## Ionisation energy, minimum direct gap and electron affinity in films that contain oxygen, calculated values

Below are 12 films that contain oxygen. The columns give their ionisation energy, minimum direct gap and electron affinity. These values come from PBE calculations in Quantum ESPRESSO 7.5.

```
crystal,crystal structure,film,ionisation energy (eV),minimum direct gap (eV),electron affinity (eV)
LiAlO2(11-20),R-3m,5.7 Å,5.999,3.51,2.49
V2Cd2O7(110),C2/m,16.6 Å,7.150,2.66,4.62
SiCO4(010),–,"8 Å, O at the surface",8.506,5.58,2.93
Ga3InO6(0001),–,"9 Å, In at the surface",5.394,1.75,3.64
ScGaO3(001),C2/m,5.9 Å,6.593,2.66,3.93
TaAlO4(010),Pbcn,17.1 Å,6.970,3.34,3.68
La2TeO2(101),I4/mmm,7.9 Å,2.810,1.62,1.19
MgSiO3(001),Pnma,4.8 Å,6.011,3.41,2.70
Bi2SeO2(101),I4/mmm,11.2 Å,4.558,1.51,3.23
LaSO(110),Cmce,8.2 Å,3.786,2.04,1.85
Ba2PbO4(001),I4/mmm,13.4 Å,4.025,1.48,2.60
GeO2(110),rutile,15.9 Å,7.784,1.25,6.54
```

The ionisation energy mostly grows with the electron affinity. A few crystals may break this pattern. ScGaO3(001) and SiCO4(010) go against this tendency. ScGaO3(001) has the larger electron affinity, 3.93 eV against 2.93 eV. Yet its ionisation energy is lower, 6.593 eV against 8.506 eV. Compare also Ga3InO6(0001) with MgSiO3(001). The electron affinity is larger for Ga3InO6(0001), at 3.64 eV against 2.70 eV. The ionisation energy does not follow. For Ga3InO6(0001) it is 5.394 eV, and for MgSiO3(001) it is 6.011 eV, so it is lower for Ga3InO6(0001). Of all crystals here, SiCO4(010) has the highest ionisation energy. Its value is 8.506 eV. The lowest ionisation energy is that of La2TeO2(101), at 2.810 eV.